## Copper-doped crystals: distance to the site's neighbours, change in volume per atom and density of states near the Fermi level

For 8 copper-doped crystals, the distance to the site's neighbours, change in volume per atom and density of states near the Fermi level were calculated with PBE. The calculations were done in the unnamed plane-wave code. The table shows the results.

```
crystal,crystal structure,defect,mean distance to neighbours (Å),change in volume (%),DOS within 0.4 eV of the Fermi level (states/eV per atom)
GeFe2O4,spinel,"Cu-doped, cell of 28 atoms",1.9954,0.7,0.543
Co2NiSi6,I4/mmm,"Cu-doped, cell of 45 atoms",2.3959,0.5,0.233
NiSi,Pnma,"Cu-doped, cell of 32 atoms",2.5213,0.7,0.300
Al2CoRu,Heusler,"Cu-doped, cell of 32 atoms",2.5716,-0.2,0.424
AlNi,R-3m,"Cu-doped, +1.6% biaxial strain in the (0001) plane, cell of 32 atoms",2.6599,0.5,0.484
PtRu5,P-6m2,"Cu-doped, +1.5% biaxial strain in the (0001) plane, cell of 24 atoms",2.7177,-0.2,1.093
FePt3,P4/mmm,"Cu-doped, cell of 32 atoms",2.7287,-0.6,0.932
Zr2Au,I4/mmm,"Cu-doped, cell of 27 atoms",3.0679,-0.8,0.695
```

Among these crystals, the density of states near the Fermi level is highest for Cu-doped PtRu5, with 1.093 states/eV per atom. It is lowest for Cu-doped Co2NiSi6, with 0.233 states/eV per atom. The columns for distance to the site's neighbours and density of states near the Fermi level show a trend. The density of states near the Fermi level mostly increases as the distance to the site's neighbours increases.

Comparing Cu-doped NiSi and Cu-doped GeFe2O4 shows an exception. The distance to the site's neighbours is larger for Cu-doped NiSi (2.5213 Å) than for Cu-doped GeFe2O4 (1.9954 Å). The density of states near the Fermi level, however, is lower for Cu-doped NiSi (0.300 states/eV per atom) than for Cu-doped GeFe2O4 (0.543 states/eV per atom). The 3 crystals that contain nickel have a mean density of states near the Fermi level of 0.339 states/eV per atom. The other crystals have a mean density of states near the Fermi level of 0.737 states/eV per atom.